# Table of Fermi velocity, Drude plasma energy, basal-plane product of resistivity and mean free path and volume per atom for crystals that contain ruthenium

Here you'll find 9 crystals that contain ruthenium. For each, the Fermi velocity, Drude plasma energy, basal-plane product of resistivity and mean free path and volume per atom were calculated with PBE in VASP 6.6.1.

```
crystal,structure,mean Fermi velocity (×10⁵ m/s),Drude plasma energy (eV),basal-plane product of resistivity and mean free path (×10⁻¹⁶ Ω m²),volume per atom (Å³)
IrRu2,CdI2 type,5.8,8.98,3.8,14.040
RhRu,P-3m1,4.3,7.27,4.5,13.922
Co2IrRu,P4/mmm,3.9,7.33,4.6,12.408
NiIrRu2,P-6m2,3.7,6.24,5.5,13.388
NiIrRu,P3m1,3.6,6.91,4.3,13.270
NiRhRu,P3m1,3.4,6.89,4.4,13.077
Ni2CuRu,P-6m2,3.1,5.75,6.4,12.058
CoNiRu,P3m1,2.9,6.15,4.6,12.055
TaInCoRu,P4mm,2.0,2.77,15.5,15.736
```

Crystals with a higher Fermi velocity tend to have a higher Drude plasma energy as well. Compare RhRu with Co2IrRu. Although the Fermi velocity of RhRu is higher (4.3 ×10⁵ m/s against 3.9 ×10⁵ m/s), its Drude plasma energy is lower, at 7.27 eV against 7.33 eV. At 5.8 ×10⁵ m/s, the Fermi velocity of IrRu2 is the highest Fermi velocity here. The lowest Fermi velocity is that of TaInCoRu, at 2.0 ×10⁵ m/s. For the 4 crystals that contain iridium, the mean Fermi velocity comes to 4.2 ×10⁵ m/s. The remaining crystals average 3.1 ×10⁵ m/s.